Table of density and volume per atom for crystals of space group Pmm2

We ran r2SCAN calculations in the unnamed code for 9 crystals of space group Pmm2 and report their density and volume per atom in the following table.

```
crystal     density (g/cm³)  volume per atom (Å³)
MgZr2PbS6              3.57                  28.2
Si3SnO8                5.17                   8.9
ZrVN2                  6.71                  10.5
GaIn5N6                6.79                  14.8
HfTi2TaSi4             7.47                  15.8
Zn3Ni3Ge2              8.46                  12.7
HfTi2Pb3O9             8.59                  13.4
Ni2PtSi2Ge             9.33                  13.1
AlPt2Mo               14.25                  14.9
```

The density does not follow the volume per atom in any clear way in this set. To get the density, divide the mean atomic mass in u by the volume per atom in Å³, then multiply by 1.6605 to convert to g/cm³.